# Mean nearest-neighbour distance and band gap in crystals of three elements

I calculated the mean nearest-neighbour distance and band gap of 13 crystals of three elements with PBEsol in the unnamed plane-wave code, and the table below lists the results. Unlike the other columns, the mean atomic mass needs no calculation, since the formula fixes it.

| crystal | mean nearest-neighbour distance (Å) | band gap (eV) | mean atomic mass (u) |
|---|---|---|---|
| TiGeO4 (P6_3mc) | 1.7486 | 4.400 | 30.7 |
| TiSiO4 (P-3m1) | 1.6878 | 3.332 | 23.3 |
| ScVO4 (I4_1/a) | 1.8033 | 2.396 | 26.6 |
| MgCd2S3 (Cmc2_1) | 2.4710 | 1.736 | 57.6 |
| HfVF6 (Fm-3m) | 2.0063 | 1.458 | 42.9 |
| LiAlTe2 (P3m1) | 2.7441 | 0.589 | 72.3 |
| In3AsP2 (P3m1) | 2.5591 | 0.148 | 80.2 |
| Ta5Sb3As (Cm) | 2.7215 | 0.000 | 149.4 |
| NiPtGe2 (Pmc2_1) | 2.3942 | 0.000 | 99.8 |
| Ag3Au2Pt (C2) | 2.8306 | 0.000 | 152.1 |
| NbMo3N4 (P4/mmm) | 2.1401 | 0.000 | 54.6 |
| VAlCo2 (Heusler) | 2.4617 | 0.000 | 48.9 |
| Ta2PtRu (I4/mmm) | 2.7881 | 0.000 | 164.5 |

Averaged over the 3 crystals that contain oxygen, the band gap is 3.376 eV. For the rest it is 0.393 eV. On the whole, the mean atomic mass is lower where the band gap is larger. Compare In3AsP2 with VAlCo2: the first has the larger band gap (0.148 eV against 0.000 eV) and still the higher mean atomic mass (80.2 u against 48.9 u). I see the same kind of exception for LiAlTe2 and NbMo3N4. With 0.589 eV, LiAlTe2 has a larger band gap than NbMo3N4 with 0.000 eV, but its mean atomic mass of 72.3 u is higher than the 54.6 u of NbMo3N4.